The table lists the gap between filled and empty levels and change in volume per atom of 13 point defects in crystals that contain zinc, which we calculate with HSE06 in the unnamed plane-wave code.

\begin{tabular}{lrrrr}
\hline
crystal & crystal structure & defect & gap between filled and empty levels (eV) & change in volume (\%) \\
\hline
ZnCu2GeS4 & Pmn2\_1 & Si-doped, cell of 32 atoms & 2.0 & -0.788 \\
HgZnTe2 & I-42d & Sb-doped, cell of 32 atoms & 0.0 & -0.214 \\
Zn4CdTe4Se & Imm2 & Hg-doped, cell of 50 atoms & 1.8 & 0.023 \\
Sr2ZnSb2 & Ibam & Sn-doped, cell of 30 atoms & 0.0 & 0.136 \\
Zn3P2 & P4\_2/nmc & Au-doped, cell of 40 atoms & 0.0 & 0.324 \\
ZnSe & zinc blende & Hg-doped, cell of 54 atoms & 2.2 & 0.918 \\
Zn3N2 & Ia-3 & O-doped, cell of 40 atoms & 0.0 & 1.067 \\
ZnGeSb2 & I-42d & Cd-doped, cell of 32 atoms & 0.4 & 1.253 \\
Zn4BeTe2Se3 & Imm2 & Ga-doped, cell of 30 atoms & 0.0 & 1.330 \\
InGaZnO4 & R3m & Sb-doped, cell of 28 atoms & 1.7 & 1.935 \\
ZnCd5Se2S4 & Cm & Cl-doped, cell of 24 atoms & 0.0 & 2.698 \\
ZnSnP2 & I-42d & 25\% Te & 0.7 & 4.365 \\
ZnGeO3 & R3c & Se-doped, cell of 40 atoms & 2.3 & 5.229 \\
\hline
\end{tabular}

Crystals that contain germanium, 3 in number, reach a mean gap between filled and empty levels of 1.6 eV, while the others reach 0.6 eV. Knowing the change in volume per atom of a crystal here says little about its gap between filled and empty levels.